Values of density, transverse speed of sound, minimum optical phonon frequency and longitudinal speed of sound were computed with MACE-MPA-0 in MACE for 10 crystals that contain selenium. They are listed below.

<table>
<tr><th>crystal</th><th>density (g/cm³)</th><th>transverse speed of sound (km/s)</th><th>min. optical phonon at Γ (cm⁻¹)</th><th>longitudinal speed of sound (km/s)</th></tr>
<tr><td>Ge3PbTeSe3 (P4/mmm)</td><td>6.30</td><td>2.1</td><td>-120.10</td><td>3.72</td></tr>
<tr><td>Hg2SeS (R-3m)</td><td>9.14</td><td>1.4</td><td>-111.89</td><td>3.03</td></tr>
<tr><td>In4TeSeO4 (C2/m)</td><td>6.21</td><td>2.0</td><td>-46.27</td><td>4.14</td></tr>
<tr><td>Hg3TeSeS (P3m1)</td><td>7.31</td><td>1.4</td><td>21.31</td><td>2.80</td></tr>
<tr><td>Zn2Pb3SeS4 (R3m)</td><td>6.15</td><td>1.7</td><td>21.63</td><td>3.28</td></tr>
<tr><td>InPbSe2 (P4/mmm)</td><td>7.08</td><td>1.6</td><td>31.80</td><td>3.16</td></tr>
<tr><td>Mn2TeSe (P4/mmm)</td><td>5.95</td><td>2.2</td><td>31.94</td><td>3.78</td></tr>
<tr><td>Zn2TeSe (R3m)</td><td>5.25</td><td>2.1</td><td>44.63</td><td>3.86</td></tr>
<tr><td>MgPbSeS (Pmm2)</td><td>5.25</td><td>1.8</td><td>63.95</td><td>3.34</td></tr>
<tr><td>ZnCo2Se4 (spinel)</td><td>6.20</td><td>2.5</td><td>96.05</td><td>4.72</td></tr>
</table>

Of all crystals in the table, ZnCo2Se4 has the highest minimum optical phonon frequency, at 96.05 cm⁻¹. Ge3PbTeSe3 has the lowest, at -120.10 cm⁻¹. There is a tendency for the density to be lower in crystals whose minimum optical phonon frequency is higher. The trend is broken by Hg3TeSeS and Ge3PbTeSe3. With 21.31 cm⁻¹, Hg3TeSeS has a higher minimum optical phonon frequency than Ge3PbTeSe3 with -120.10 cm⁻¹, but the density of Hg3TeSeS (7.31 g/cm³) is higher than that of Ge3PbTeSe3 (6.30 g/cm³). InPbSe2 and In4TeSeO4 also deviate from the trend: InPbSe2 has the higher minimum optical phonon frequency (31.80 cm⁻¹ against -46.27 cm⁻¹), but its density is higher (7.08 g/cm³ against 6.21 g/cm³). Averaged over the 3 crystals that contain zinc, the minimum optical phonon frequency is 54.10 cm⁻¹, compared with -18.47 cm⁻¹ for the remaining crystals.

Negative entries in the phonon table represent imaginary frequencies, which show that the structure is not stable in the form given. Whether all of these crystals can actually be made is not shown by such calculations. Several exist only on paper.